Here are 7 films with (11-20) faces that contain selenium with their mean nearest-neighbour distance and surface energy. Every value comes from a PET-MAD-S 1.6+D3(BJ) calculation in UPET 0.3.1.

\begin{tabular}{lrrrr}
\hline
crystal & crystal structure & film & mean nearest-neighbour distance (Å) & surface energy (J/m²) \\
\hline
CdSe(11-20) & wurtzite & 4.3 Å & 2.577 & 0.402 \\
Zn2TeSe(11-20) & R3m & 6.3 Å & 2.448 & 0.524 \\
HgSe(11-20) & wurtzite & 4.4 Å & 2.561 & 0.271 \\
ZnHgTeSe(11-20) & R3m & 4.3 Å & 2.509 & 0.265 \\
Zn2Cd3Se2S3(11-20) & R3m & 4.0 Å & 2.370 & 0.453 \\
Zn3Se2S(11-20) & P3m1 & 6.0 Å & 2.332 & 0.638 \\
BeSe(11-20) & wurtzite & 3.7 Å & 2.142 & 0.556 \\
\hline
\end{tabular}

Looking at mean nearest-neighbour distance, the range runs from 2.142 Å for BeSe(11-20) up to 2.577 Å for CdSe(11-20). Crystals with a larger mean nearest-neighbour distance tend to have a lower surface energy, though not in every case. Take CdSe(11-20) and ZnHgTeSe(11-20): the mean nearest-neighbour distance is larger for CdSe(11-20) (2.577 Å against 2.509 Å), but the surface energy is higher (0.402 J/m² against 0.265 J/m²).